**Table of density of states near the Fermi level and outward shift of the neighbours for point defects in crystals that contain tungsten**

The table lists the density of states near the Fermi level and outward shift of the neighbours of 17 point defects in crystals that contain tungsten, calculated with r2SCAN in VASP 6.6.1.

```
crystal     crystal structure                                                           defect  DOS within 0.4 eV of the Fermi level (states/eV per atom)  mean outward shift of neighbours (Å)
Al10WMo                  P312                 W-on-Al antisite (site 2 of 5), cell of 36 atoms                                                       0.28                                 0.008
WMo                 CsCl type                                      W vacancy, cell of 31 atoms                                                       0.52                                −0.015
Ta3WN4                  P-6m2                       Ta vacancy (site 1 of 2), cell of 31 atoms                                                       0.21                                 0.064
WMo3Si4Ge4               P4mm       W-on-Mo antisite (next to 5 Ge and 5 Si), cell of 24 atoms                                                       0.15                                 0.001
WMoN2                P6_3/mmc                                      N vacancy, cell of 31 atoms                                                       0.36                                −0.039
WMoSi4                   Cmmm                                     Mo vacancy, cell of 35 atoms                                                       0.12                                −0.039
W2C                     P-31m                        C vacancy (site 1 of 2), cell of 26 atoms                                                       0.47                                −0.046
W3Si5Ge                  Fmm2              W vacancy (next to 3 Ge and 7 Si), cell of 26 atoms                                                       0.15                                −0.023
W2Si3Ge                  Amm2       Si-on-W antisite (next to 2 Ge and 8 Si), cell of 36 atoms                                                       0.22                                 0.032
Al5CuWMo               P4/mmm                                     Mo vacancy, cell of 31 atoms                                                       0.21                                −0.015
WMo3N4                  P-3m1                       N vacancy (next to 6 Mo), cell of 31 atoms                                                       0.38                                −0.017
Ta2W                   P4/mmm                       Ta vacancy (next to 8 W), cell of 23 atoms                                                       0.98                                −0.040
W2MoSi4Ge2               Fmm2  Si vacancy (next to 2 Ge, 3 Mo, 3 Si and 2 W), cell of 26 atoms                                                       0.34                                 0.007
WMo2C3                  P-6m2                                      W vacancy, cell of 23 atoms                                                       0.27                                 0.089
TaCoW2                  F-43m               W vacancy (next to 4 Co and 4 W), cell of 31 atoms                                                       0.55                                 0.030
NbW3                     Cmmm                               W-on-Nb antisite, cell of 36 atoms                                                       0.42                                −0.016
TiAl6W                   C2/m        Al vacancy (next to 8 Al, 2 Ti and 2 W), cell of 23 atoms                                                       0.35                                −0.021
```

No consistent trend connects the outward shift of the neighbours with the density of states near the Fermi level in this table.